We calculated density and band gap for 10 crystals that contain yttrium. The method was PBEsol, and the program was VASP.

```
crystal	structure	density (g/cm³)	band gap (eV)
YPO4	P6_222	3.617	5.5
CsRbNaYCl6	F-43m	3.022	5.1
KY3TeSeS3	P-6	2.867	1.1
CaY2Se4	P2/m	4.620	1.0
YSc2InN4	Cmmm	5.870	0.7
La2YSe3	Immm	6.465	0.0
BaYSiH	P-6m2	4.376	0.0
KYCrO3	Imm2	4.782	0.0
YRe2GeC	Cmcm	11.420	0.0
YNiSi3	Cmmm	4.827	0.0
```

On the whole, the band gap drops as the density rises. One exception involves YSc2InN4 and BaYSiH. Of the two, YSc2InN4 has the higher density, 5.870 g/cm³ to 4.376 g/cm³. Its band gap, at 0.7 eV, is larger than the 0.0 eV of BaYSiH.